We calculate lattice parameter a and formation energy for 7 crystals of space group P-62c with MACE-MPA-0, using MACE 0.3.16, and list them below.

```
crystal,a (Å),formation energy (eV/atom)
TaW2N3,4.94,-0.5204
Ti3Co3SiGe2,6.14,-0.6664
TiTaWN3,5.01,-0.9022
Be3PbO4,4.64,-2.3693
BaBe3O4,4.70,-2.8283
CaBe3O4,4.58,-2.8796
SrBe3O4,4.63,-2.8939
```

Crystals with a higher formation energy tend to have a larger lattice parameter a as well. Not every pair follows the rule. The formation energy of TaW2N3 is higher than that of Ti3Co3SiGe2, -0.5204 eV/atom against -0.6664 eV/atom, yet its lattice parameter a, 4.94 Å, is smaller than that of Ti3Co3SiGe2, 6.14 Å.